My calculations with GLLB-SC in GPAW gave the effective hole mass, effective electron mass and minimum direct gap of the 8 crystals that contain magnesium shown in the table. All structures were taken from an earlier relaxation with r2SCAN. The mean atomic mass in the table is not a result of my calculations. It follows directly from the formula of each crystal.

| crystal | structure | hole mass (mₑ) | mean atomic mass (u) | electron mass (mₑ) | minimum direct gap (eV) |
|---|---|---|---|---|---|
| MgCd5S6 | P31m | 0.511 | 64.9 | 0.206 | 2.93 |
| MgZnHgS3 | P3m1 | 0.494 | 64.4 | 0.176 | 1.95 |
| MgCdHgS3 | P3m1 | 0.481 | 72.2 | 0.168 | 1.82 |
| BaCaMg4P4 | P2/m | 0.427 | 39.9 | 0.408 | 2.66 |
| SrMgTe2 | R-3m | 0.384 | 91.8 | 0.387 | 3.88 |
| Mg3Zn3TeS5 | P3m1 | 0.329 | 46.4 | 0.236 | 1.22 |
| MgCdHgSe3 | P3m1 | 0.268 | 95.7 | 0.089 | 1.00 |
| MgCdHgTe3 | P3m1 | 0.195 | 120.0 | 0.068 | 0.84 |

In general I found that a larger effective electron mass goes together with a larger minimum direct gap, but not in every case. An example that breaks the pattern is Mg3Zn3TeS5 compared with MgZnHgS3. Its effective electron mass (0.236 mₑ) is larger than that of MgZnHgS3 (0.176 mₑ), and still its minimum direct gap (1.22 eV) is smaller than the 1.95 eV of MgZnHgS3.